## The band gap, volume per atom and density of selected crystals that contain selenium, as calculated

Each row of the table corresponds to one of 17 crystals that contain selenium and gives its band gap, volume per atom and density. The values were calculated with PBE+D3(BJ) using CP2K.

| crystal | structure | band gap (eV) | volume per atom (Å³) | density (g/cm³) |
|---|---|---|---|---|
| Cd3Te2Se | P3m1 | 0.28 | 33.0 | 5.63 |
| Hg2TeSe | Pmc2_1 | 0.00 | 32.7 | 7.71 |
| CdHgTeSe | P3m1 | 0.00 | 32.4 | 6.65 |
| Cd4TeSe3 | P-43m | 0.48 | 30.5 | 5.55 |
| HgCdSe2 | P-4m2 | 0.00 | 29.2 | 6.70 |
| CdSnTeSe | Pmm2 | 0.00 | 28.2 | 6.45 |
| CdAg2GeSe4 | Aem2 | 0.00 | 26.4 | 5.64 |
| LiInSe2 | I-42d | 1.63 | 25.7 | 4.53 |
| CaCu2SnSe4 | I-42m | 0.30 | 25.6 | 4.88 |
| In2Se3 | R-3m | 0.00 | 25.2 | 6.15 |
| InCuSe2 | I-42d | 0.00 | 24.6 | 5.68 |
| Mg3SeS2 | I-4m2 | 2.77 | 24.0 | 2.49 |
| CdSe | rock salt | 0.00 | 22.8 | 6.98 |
| AlGa2InSe6 | R3 | 0.00 | 22.4 | 5.60 |
| Al2SeS2 | P-3m1 | 0.41 | 21.8 | 3.00 |
| Na2La2SeO3 | Imm2 | 2.37 | 21.5 | 4.35 |
| AgSe2N | Imm2 | 0.00 | 19.5 | 5.94 |

Of all entries, Hg2TeSe has the highest density, at 7.71 g/cm³, while Mg3SeS2 has the lowest density, at 2.49 g/cm³. Looking at the band gap and the density side by side, one tends to fall as the other rises: a larger band gap mostly comes with a lower density. An example that runs the other way is LiInSe2, whose band gap of 1.63 eV is larger than the 0.41 eV of Al2SeS2, while its density, 4.53 g/cm³, is higher than the 3.00 g/cm³ found for Al2SeS2. Averaged over the 3 crystals that contain mercury, the density is 7.02 g/cm³. For the remaining crystals the mean is 5.21 g/cm³. Whether every crystal in this set can be made is not something these calculations reveal, and some of the structures exist only on paper.